### Elastic constant C13 and bulk modulus across crystals that contain copper

The rows hold 9 crystals that contain copper. Their elastic constant C13 and bulk modulus are calculated values, obtained with SevenNet-l3i5+D3(BJ) in SevenNet. Not every crystal here is known to be makeable. Calculations of this kind cannot tell, and some exist only on paper.

| crystal | structure | C13 (GPa) | bulk modulus (GPa) |
|---|---|---|---|
| Ga2InCuO4 | P-6m2 | 44 | 122 |
| AlInCu2Te4 | I-4 | 47 | 54 |
| GaCu2BSe4 | I-4 | 59 | 70 |
| InCu2BSe4 | I-4 | 60 | 70 |
| CeCuGeH | P-3m1 | 81 | 108 |
| AlInCu2O4 | P-3m1 | 104 | 151 |
| ScAlCu2O4 | P-3m1 | 104 | 156 |
| AlGaCu2O4 | P-3m1 | 110 | 170 |
| GaInCu2O4 | P-6m2 | 114 | 149 |

The elastic constant C13 of GaInCu2O4 is the highest here, at 114 GPa. That of Ga2InCuO4 is the lowest, at 44 GPa. Bulk modulus and elastic constant C13 go together, as a rule. A higher bulk modulus mostly comes with a higher elastic constant C13. Exceptions exist. Take Ga2InCuO4: its bulk modulus, 122 GPa, is higher than that of InCu2BSe4, 70 GPa. Yet its elastic constant C13, 44 GPa, is lower than that of InCu2BSe4, 60 GPa. The mean elastic constant C13 is 95 GPa for the 5 crystals that contain oxygen, and 62 GPa for the rest.